The table below lists the density of states near the Fermi level and maximum atomic spin moment of 12 crystals that contain strontium, calculated with PBEsol in VASP. The structures used were not relaxed with the present method but had been relaxed earlier with PBE. The mean atomic mass in the table is not a result of the calculations but follows directly from the formula.

```
crystal     structure  mean atomic mass (u)  DOS within 0.2 eV of the Fermi level (states/eV per atom)  max. spin moment of an atom (μB)
SrFeSe2N       P4/mmm                 63.08                                                        1.0                             1.333
BaSrHfRuO6      F-43m                 60.05                                                        0.3                             1.376
SrCo2SeC         I4mm                 59.29                                                        0.7                             0.153
Sr2HfRuO6      P4/mmm                 55.08                                                        0.3                             1.374
BaSrRuSnO6        I-4                 54.07                                                        0.4                             1.372
Sr2MgIrO6       Fm-3m                 48.78                                                        0.6                             0.726
BaSrTiRuO6      F-43m                 46.99                                                        0.3                             1.334
Sr2ZrRuO6        I4/m                 46.35                                                        0.3                             1.394
SrVCdO4          I4mm                 45.00                                                        0.4                             0.760
Sr2VO4         I4/mmm                 41.45                                                        0.3                             0.745
SrFe2SnO6      P4/mmm                 41.40                                                        0.3                             2.833
SrVZnO4          I4mm                 38.28                                                        0.5                             0.609
```

The smallest maximum atomic spin moment is obtained for SrCo2SeC (0.153 μB) and the largest maximum atomic spin moment for SrFe2SnO6 (2.833 μB). A larger maximum atomic spin moment mostly goes together with a lower density of states near the Fermi level in this table.

Exceptions exist, such as BaSrRuSnO6 compared with Sr2VO4. The maximum atomic spin moment of BaSrRuSnO6 (1.372 μB) is larger than that of Sr2VO4 (0.745 μB), but its density of states near the Fermi level (0.4 states/eV per atom) is higher than 0.3 states/eV per atom. A mean maximum atomic spin moment of 0.705 μB is obtained for the 3 crystals that contain vanadium, compared with 1.322 μB for the others. Although the maximum atomic spin moment is nearly equal for SrFeSe2N (1.333 μB) and BaSrTiRuO6 (1.334 μB), their density of states near the Fermi level differs clearly: 1.0 states/eV per atom against 0.3 states/eV per atom.